**Calculated formation energy, volume per atom and maximum zone-centre phonon frequency without LO shift for crystals that contain barium**

The values in the following table, the formation energy, volume per atom and maximum zone-centre phonon frequency without LO shift of 10 crystals that contain barium, were obtained from PET-MAD-S 1.6 calculations in UPET.

```
crystal	formation energy (eV/atom)	volume per atom (Å³)	max. phonon at Γ, no LO shift (cm⁻¹)
Ba2GePbF12 (C2/m)	-3.1873	14.9	628.00
BaSn2Sb2 (P-3m1)	-0.4300	35.5	133.99
Ba4AlSn3 (Pmm2)	-0.7212	39.2	198.00
BaHfSb2S2 (P4mm)	-1.1850	25.7	291.29
BaAlPb (P-6m2)	-0.4687	33.8	258.06
BaMgI2F2 (Cm)	-2.8536	27.5	454.92
BaSrSi4 (P2/m)	-0.4163	24.5	409.50
Ba3Zr3Sn2C2 (P-4m2)	-0.1101	25.9	607.72
BaZrTe3 (P6_3/mmc)	-1.4262	34.8	229.60
Ba2YTaF12 (C222)	-4.0752	15.4	626.73
```

At 39.2 Å³, the volume per atom of Ba4AlSn3 is the largest in the table. At the other end stands Ba2GePbF12, whose volume per atom of 14.9 Å³ is the smallest. The volume per atom and the maximum zone-centre phonon frequency without LO shift largely run against each other: a larger volume per atom usually comes with a lower maximum zone-centre phonon frequency without LO shift. Not every pair fits, however. Compared with BaHfSb2S2, BaMgI2F2 has the larger volume per atom, 27.5 Å³ against 25.7 Å³, and still its maximum zone-centre phonon frequency without LO shift of 454.92 cm⁻¹ is higher than the 291.29 cm⁻¹ of BaHfSb2S2.